## Crystals that contain rhodium: density and volume per atom

Here we have 7 crystals that contain rhodium, and the table gives their density and volume per atom as we calculate them with PBEsol+D4 in GPAW 26.7.0. We don't compute the mean atomic mass. It follows directly from the chemical formula.

```
crystal   structure  mean atomic mass (u)  density (g/cm³)  volume per atom (Å³)
Rh3Ir    Cu3Au type                125.24             15.4                 13.47
InRh      CsCl type                108.86             11.3                 15.96
NbRh         P4/mmm                 97.91             10.7                 15.14
TiRh3    Cu3Au type                 89.15             10.9                 13.57
MnRh      CsCl type                 78.92              9.9                 13.24
TiRh      CsCl type                 75.39              8.7                 14.35
AlRh      CsCl type                 64.95              8.3                 12.99
```

If we compare any two crystals, the one with the higher mean atomic mass most often has the higher density as well. Take NbRh and TiRh3. The mean atomic mass of NbRh is higher, 97.91 u against 89.15 u, but its density, 10.7 g/cm³, is lower than that of TiRh3, 10.9 g/cm³. If we scan the density column, Rh3Ir comes out on top and AlRh ends up at the bottom.